### Data set: work function and density of states near the Fermi level of films with (0001) faces

The table below gives calculated work function and density of states near the Fermi level for 7 films with (0001) faces, obtained with rSCAN as implemented in GPAW. Structures were taken as relaxed with PBEsol prior to the calculations reported here.

```
crystal,crystal structure,film,work function (eV),DOS within 0.2 eV of the Fermi level (states/eV per atom)
NbSi2(0001),P6_222,10.9 Å,4.12,0.7
In(0001),P6_3/mmc,5.4 Å,4.22,0.6
TaGeAs(0001),–,"9 Å, As at the surface",4.55,0.4
Rh3Si2(0001),–,"10 Å, Rh at the surface",4.65,0.5
Co(0001),hcp,17.8 Å,5.10,0.7
Rh(0001),hcp,10.8 Å,5.30,1.6
Au(0001),P6_3/mmc,16.7 Å,5.31,0.3
```

At 1.6 states/eV per atom, the density of states near the Fermi level of Rh(0001) is the highest in the table, whereas that of Au(0001), at 0.3 states/eV per atom, is the lowest. Across these entries, density of states near the Fermi level does not follow work function in any obvious way. For Rh(0001) and Au(0001), the work function is much the same, 5.30 eV as against 5.31 eV. The density of states near the Fermi level is not: 1.6 states/eV per atom for Rh(0001) and 0.3 states/eV per atom for Au(0001).